The defect formation energy, maximum shift of a host atom and density of states near the Fermi level given here for 8 point defects in crystals that contain indium are results of r2SCAN calculations run in VASP.

```
crystal,crystal structure,defect,defect formation energy (eV),max. shift of a host atom (Å),DOS within 0.4 eV of the Fermi level (states/eV per atom)
In2GeTe4,–,"Ge-on-In antisite, sheet, cell of 28 atoms",0.92,0.10,0.29
LiIn,CsCl type,"Li-on-In antisite, cell of 32 atoms",0.84,0.04,0.29
InTe,rock salt,"In-on-Te antisite, cell of 32 atoms",-0.06,0.07,0.39
In2Ni,antifluorite,"H interstitial, cell of 25 atoms",0.45,0.09,0.42
In2TeSe,R-3m,"Te-on-In antisite, cell of 28 atoms",1.18,0.19,0.43
In,R-3m,"H interstitial, cell of 28 atoms",0.87,0.45,0.43
Cr6InSi,Pm-3,"In vacancy, cell of 31 atoms",2.14,0.15,0.76
Nb6AlIn,Pm-3,"Al vacancy, cell of 31 atoms",4.28,0.07,1.16
```

The defect formation energy ranges from -0.06 eV for the In-on-Te antisite in InTe to 4.28 eV for the Al vacancy in Nb6AlIn. In general, the defect formation energy is higher where the density of states near the Fermi level is higher. An exception appears when the H interstitial in In2Ni is compared with the Ge-on-In antisite in In2GeTe4. With a density of states near the Fermi level of 0.42 states/eV per atom against 0.29 states/eV per atom, the H interstitial in In2Ni has the higher density of states near the Fermi level, while its defect formation energy (0.45 eV) is lower than that of the Ge-on-In antisite in In2GeTe4 (0.92 eV). Only neutral defects are included. Atoms added or removed are exchanged with the pure elements.